Results for films with (110) faces: ionisation energy, band gap and mean nearest-neighbour distance

The following table contains 8 films with (110) faces. For each, the ionisation energy, band gap and mean nearest-neighbour distance were computed with r2SCAN in VASP 6.6.1.

```
crystal       crystal structure    film  ionisation energy (eV)  band gap (eV)  mean nearest-neighbour distance (Å)
SiO2(110)                rutile   5.9 Å                   8.507           5.01                               1.6936
BeSe(110)           zinc blende   3.7 Å                   6.637           4.04                               2.1296
Li2S(110)          antifluorite  10.1 Å                   5.674           3.99                               2.4109
CsTlICl(110)               P4mm   3.4 Å                   5.115           3.28                               3.1517
SrS(110)              rock salt  12.7 Å                   4.279           2.56                               2.9336
LaSO(110)                  Cmce  10.7 Å                   3.809           2.19                               2.2167
MgSiAs2(110)              I-42d  10.5 Å                   5.400           1.17                               2.3866
InSb(110)           zinc blende   6.9 Å                   4.800           0.45                               2.8354
```

Crystals with a higher ionisation energy tend to have a larger band gap as well, although the relation is not strict. One departure from the trend concerns MgSiAs2(110) and SrS(110). With an ionisation energy of 5.400 eV, MgSiAs2(110) lies above SrS(110) at 4.279 eV, but its band gap, 1.17 eV, is smaller than that of SrS(110), 2.56 eV. The tendency likewise fails for InSb(110) relative to LaSO(110). With values of 4.800 eV and 3.809 eV, the ionisation energy of InSb(110) is higher, whereas its band gap (0.45 eV) is smaller than that of LaSO(110) (2.19 eV).